For 8 films that contain indium, the mean nearest-neighbour distance and surface energy were calculated with PET-OMat-S, using UPET. The results are given in the table below.

```
crystal           crystal structure    film  mean nearest-neighbour distance (Å)  surface energy (J/m²)
InSnBi(100)                    I4mm   7.2 Å                                3.137                    0.2
InAs(110)               zinc blende  10.7 Å                                2.667                    0.5
AlIn4As5(010)                    Cm   6.5 Å                                2.592                    0.5
Al2In3SbAs4(010)                 Cm   8.5 Å                                2.568                    0.5
AlIn2SbP2(100)                 Imm2   8.4 Å                                2.519                    0.5
Al4InAs2P3(010)                  Cm   8.0 Å                                2.392                    0.7
YSc2InN4(100)                 I-4m2  11.6 Å                                2.241                    0.9
In2WO6(001)                P4_2/mnm   9.6 Å                                1.992                    1.1
```

The mean nearest-neighbour distance broadly runs against the surface energy: where the surface energy is higher, the mean nearest-neighbour distance is mostly smaller. The highest surface energy in the table belongs to In2WO6(001), at 1.1 J/m², and the lowest to InSnBi(100), at 0.2 J/m².